I ran LDA calculations in VASP for 9 sheets that contain bismuth, and the table gives the resulting band gap and electron affinity. Before these runs, the structures had already been relaxed with PBE+D3(BJ).

| crystal | form | band gap (eV) | electron affinity (eV) |
|---|---|---|---|
| Bi2TeSe2 | 3 layers | 0.6 | 5.13 |
| BiI3 | single layer | 2.4 | 4.23 |
| BiSbSe3 | 2 layers | 0.4 | 5.22 |
| Bi2Se2S | single layer | 0.9 | 5.32 |
| BiSbTe2Se | 2 layers | 0.4 | 4.80 |
| BiSb3Te6 | single layer | 0.7 | 4.52 |
| Bi3SbTe6 | 2 layers | 0.4 | 4.74 |
| BiSbN2F2 | single layer | 1.7 | 5.05 |
| Bi2Te2S | 2 layers | 0.5 | 4.84 |

Of all the crystals in the table, Bi2Se2S came out with the largest electron affinity, 5.32 eV, while BiI3 came out with the smallest electron affinity, 4.23 eV. Plotting the band gap against the electron affinity for these crystals gave no clear pattern. Taking only the 4 crystals that contain selenium, I got a mean electron affinity of 5.12 eV. The others gave a mean of 4.68 eV.